This table covers 10 silicon vacancies. For each crystal it gives the maximum shift of a host atom and outward shift of the neighbours. The values come from calculations with SevenNet-0, run in SevenNet.

| crystal | crystal structure | defect | max. shift of a host atom (Å) | mean outward shift of neighbours (Å) |
|---|---|---|---|---|
| Si14GeSn | P-4m2 | Si vacancy (site 1 of 4), cell of 31 atoms | 0.275 | -0.2 |
| SiGe | Imm2 | Si vacancy (site 5 of 5), cell of 31 atoms | 0.318 | -0.2 |
| SiGe4 | Imma | Si vacancy, cell of 29 atoms | 0.361 | -0.3 |
| Si2Ge | P-3m1 | Si vacancy (next to 1 Ge and 3 Si), cell of 23 atoms | 2.082 | -0.6 |
| Si3H | – | Si vacancy (site 3 of 3), sheet, cell of 31 atoms | 0.667 | -0.3 |
| Si5GeN8 | I-4 | Si vacancy (site 1 of 2), cell of 27 atoms | 0.210 | 0.1 |
| Si3Ge3N8 | R-3m | Si vacancy (4-fold site), cell of 27 atoms | 0.253 | 0.2 |
| YPt2Si2 | P4/nmm | Si vacancy (4-fold site), cell of 29 atoms | 0.090 | 0.1 |
| TiSi | Pnma | Si vacancy, cell of 31 atoms | 0.135 | 0.0 |
| LaSi | Pnma | Si vacancy, cell of 31 atoms | 0.114 | 0.1 |

The largest maximum shift of a host atom belongs to the Si vacancy in Si2Ge. The smallest maximum shift of a host atom belongs to the Si vacancy in YPt2Si2. As a rule, a larger outward shift of the neighbours goes with a smaller maximum shift of a host atom in this table. The Si vacancy in Si3Ge3N8 and the Si vacancy in YPt2Si2 go against this tendency. The outward shift of the neighbours of the Si vacancy in Si3Ge3N8 is larger, at 0.2 Å against 0.1 Å. Yet its maximum shift of a host atom is larger, at 0.253 Å against 0.090 Å.